For 13 crystals that contain arsenic, the maximum zone-centre phonon frequency without LO shift, longitudinal speed of sound and Poisson's ratio were calculated with MACE-MPA-0 using MACE, and the results are collected below.

```
crystal	max. phonon at Γ, no LO shift (cm⁻¹)	longitudinal speed of sound (km/s)	Poisson's ratio
RbMg4As2P (P4/mmm)	283.40	3.8	0.249
TaNb3As4 (Cm)	247.42	6.0	0.261
Ga7AsP6 (Imm2)	361.83	5.7	0.276
NbAsO4 (Cmmm)	585.11	6.6	0.297
Al2AsP (R-3m)	286.50	6.3	0.300
AlGa3InAs4N (Cm)	465.54	4.6	0.303
Al4AsP3 (Cm)	411.71	7.5	0.304
Ga2In4As3P3 (Cm)	333.76	4.5	0.307
AlIn5As2P4 (Cm)	388.50	4.8	0.319
AlGa3Bi3As (Pmm2)	273.96	3.2	0.330
In5As4N (R3m)	507.53	3.9	0.351
Fe3As (Cu3Au type)	204.65	4.6	0.364
MgSiAs2 (P3m1)	415.94	4.3	0.374
```

Knowing the maximum zone-centre phonon frequency without LO shift of a crystal here says little about its longitudinal speed of sound. Values of maximum zone-centre phonon frequency without LO shift range from 204.65 cm⁻¹ for Fe3As to 585.11 cm⁻¹ for NbAsO4. For RbMg4As2P and Al2AsP, the maximum zone-centre phonon frequency without LO shift is almost the same, 283.40 cm⁻¹ and 286.50 cm⁻¹, whereas the longitudinal speed of sound is clearly different, 3.8 km/s and 6.3 km/s.

Such calculations leave open whether all of these crystals can be made. Several are so far only on paper.